# Computed Fermi velocities for crystals of space group Cmmm

For 7 crystals of space group Cmmm I ran LAK calculations in VASP 6.6.1 to get the Fermi velocities. The values are in the table. Before these runs, the structures were relaxed with PBE. Mean atomic masses follow from the formulas alone.

```
crystal,mean atomic mass (u),mean Fermi velocity (×10⁵ m/s)
NiCu,61,3.516
MgCu3,54,9.766
AlNiCu2,53,4.894
MnW,119,4.708
Fe2NiPt,91,4.863
VMoSi2,51,5.315
HfTa,180,4.054
```

I see a tendency for the mean atomic mass to be lower where the Fermi velocity is higher. One exception is MnW: its Fermi velocity is higher than that of NiCu (4.708 ×10⁵ m/s against 3.516 ×10⁵ m/s), yet its mean atomic mass is higher (119 u against 61 u).